## Table of defect formation energy and density of states near the Fermi level for point defects in crystals that contain lanthanum

This page collects the calculated defect formation energy and density of states near the Fermi level of 16 point defects in crystals that contain lanthanum, obtained with PBE in VASP 6.6.1.

| crystal | crystal structure | defect | defect formation energy (eV) | DOS within 0.4 eV of the Fermi level (states/eV per atom) |
|---|---|---|---|---|
| LaPd2As2 | I4/mmm | Pd-on-La antisite, cell of 25 atoms | 3.940 | 0.442 |
| LaRuSi | P4/nmm | Si interstitial, cell of 25 atoms | 1.438 | 0.631 |
| LaSe | rock salt | La interstitial, cell of 33 atoms | 5.000 | 0.635 |
| LaSb | rock salt | La vacancy, cell of 31 atoms | 5.411 | 0.383 |
| La4BiSb | I4mm | Sb vacancy, cell of 29 atoms | 4.156 | 1.323 |
| La2Mg17 | P6_3/mmc | Mg-on-La antisite (18-fold site), cell of 38 atoms | 1.690 | 0.455 |
| La2C3 | I-43d | C interstitial, cell of 41 atoms | 3.005 | 0.517 |
| La2Ir2I | P6_3/mmc | I vacancy, cell of 29 atoms | 3.470 | 0.719 |
| La2CuAgSb4 | P-4m2 | Cu vacancy, cell of 31 atoms | 0.554 | 0.348 |
| LaScH4 | R-3m | H vacancy (4-fold site), cell of 23 atoms | 1.239 | 0.376 |
| LaAlGe | I4_1md | Al-on-Ge antisite, cell of 30 atoms | 0.594 | 0.316 |
| LaIrGe3 | I4mm | La vacancy, cell of 24 atoms | 4.022 | 0.358 |
| LaLuPt2Bi2 | R3m | La-on-Pt antisite (next to 4 Bi, 1 La and 3 Lu), cell of 24 atoms | 4.915 | 0.354 |
| La6MgIn | Cm | La interstitial, cell of 25 atoms | 1.339 | 1.317 |
| La4Sb3 | I-43d | Sb vacancy, cell of 27 atoms | 1.028 | 1.057 |
| LaNiSi | I4_1md | La interstitial, cell of 31 atoms | 2.560 | 0.746 |

In this table, density of states near the Fermi level and defect formation energy show no clear relation. Similar density of states near the Fermi level does not mean similar defect formation energy: the Sb vacancy in La4BiSb and the La interstitial in La6MgIn have 1.323 states/eV per atom and 1.317 states/eV per atom, but 4.156 eV and 1.339 eV.